The table below lists the mean nearest-neighbour distance and density of 7 crystals that contain nitrogen, as calculated with PBEsol in VASP. The mean atomic mass was determined from the chemical formula and not from the calculations.

| crystal | structure | mean nearest-neighbour distance (Å) | mean atomic mass (u) | density (g/cm³) |
|---|---|---|---|---|
| AlSbAsN | P3m1 | 2.1464 | 59 | 4.899 |
| LaSc3N4 | I4/mmm | 2.2836 | 41 | 5.233 |
| GaInAsN | I2_12_12_1 | 2.1602 | 68 | 6.175 |
| TlCN2 | P6_3/mmc | 1.5669 | 61 | 6.350 |
| ZrHfN2 | Pmmn | 2.2487 | 74 | 10.682 |
| ScHf2N3 | Immm | 2.2329 | 74 | 10.934 |
| Zr3Hf4N7 | R-3m | 2.2423 | 78 | 11.167 |

The highest density in the table was that of Zr3Hf4N7 (11.167 g/cm³), and the lowest was that of AlSbAsN (4.899 g/cm³). A higher mean atomic mass was usually found in the crystals whose density was higher.

This tendency did not hold for LaSc3N4 and AlSbAsN. Although LaSc3N4 had the higher density (5.233 g/cm³ against 4.899 g/cm³), its mean atomic mass of 41 u was lower than the 59 u of AlSbAsN. Despite its heavier atoms, AlSbAsN had a lower density than LaSc3N4. This followed entirely from the space they occupied: the volume per atom was 20.1 Å³ for AlSbAsN and 13.1 Å³ for LaSc3N4.